We report the net spin moment per atom and Fermi velocity of 6 crystals that contain palladium. The values were obtained from PW91 calculations in GPAW. The geometries come from an earlier relaxation with PBEsol. The mean atomic mass follows from the formula alone and does not come from the calculations.

| crystal | net moment per atom (μB) | mean atomic mass (u) | mean Fermi velocity (×10⁵ m/s) |
|---|---|---|---|
| MnFePdSi (F-43m) | 1.2 | 61.3 | 4.233 |
| MnFePd (P3m1) | 2.1 | 72.4 | 3.116 |
| FeCoPd2 (Heusler) | 1.4 | 81.9 | 2.255 |
| CoPd (CsCl type) | 1.1 | 82.7 | 2.471 |
| FePd3 (C2/m) | 1.0 | 93.8 | 3.340 |
| FePd3 (Cu3Au type) | 1.1 | 93.8 | 3.053 |

There is a tendency for the mean atomic mass to be lower where the net spin moment per atom is larger. A departure from this pattern appears for MnFePd and MnFePdSi. The net spin moment per atom is larger for MnFePd (2.1 μB) than for MnFePdSi (1.2 μB), yet the mean atomic mass is higher for MnFePd (72.4 u) than for MnFePdSi (61.3 u). Of all crystals listed, MnFePd has the largest net spin moment per atom (2.1 μB), while FePd3 (C2/m) has the smallest net spin moment per atom (1.0 μB).